Table of minimum direct gap, electron affinity and ionisation energy for films with (110) faces

This table holds 17 films with (110) faces. Its columns give the minimum direct gap, electron affinity and ionisation energy. All values came from HSE06@PBE calculations in GPAW. The crystal structures had been relaxed with PBEsol before these calculations.

```
crystal       crystal structure                    film  minimum direct gap (eV)  electron affinity (eV)  ionisation energy (eV)
LiGaS2(110)              Pna2_1                  10.1 Å                     2.98                   3.003                   5.985
NaSi2N3(110)             Cmc2_1                  14.3 Å                     4.50                   1.016                   5.342
MgO(110)              rock salt                   8.9 Å                     3.67                   2.327                   5.997
Cs2SiF6(110)              Fm-3m                   9.4 Å                     8.54                   1.157                   9.693
RbH(110)              rock salt                   6.3 Å                     3.12                   0.892                   3.769
Al2O3(110)                 C2/m                  11.3 Å                     4.46                   2.399                   6.857
KF(110)               rock salt                   7.5 Å                     6.66                   0.768                   7.432
SrF2(110)              fluorite                   4.1 Å                     7.86                   1.007                   8.869
GaN(110)            zinc blende                  14.6 Å                     2.83                   3.830                   6.651
CdSe(110)                     –  9 Å, Se at the surface                     2.15                   4.099                   6.253
ZrSiSO3(110)                  –   9 Å, S at the surface                     3.65                   3.654                   7.074
LiF(110)              rock salt                  15.6 Å                     8.08                   0.911                   8.992
ZnCl2(110)                I-42d                   7.8 Å                     5.36                   3.409                   8.770
Al5B2N7(110)                  –  11 Å, B at the surface                     2.73                   4.799                   7.350
CdS(110)                      –  10 Å, S at the surface                     2.49                   4.111                   6.604
LiAgCl2(110)                  –  7 Å, Ag at the surface                     3.84                   3.647                   7.153
HfNF(110)          half-Heusler                  12.7 Å                     4.59                   1.447                   5.770
```

Minimum direct gap and electron affinity tended to move in opposite directions. A larger minimum direct gap usually came with a smaller electron affinity. The tendency failed for ZnCl2(110) and RbH(110). ZnCl2(110) had a larger minimum direct gap (5.36 eV against 3.12 eV). But its electron affinity of 3.409 eV was larger than the 0.892 eV of RbH(110). Among the crystals that contain fluorine, 5 in all, the electron affinity averaged 1.058 eV. The remaining crystals averaged 3.099 eV.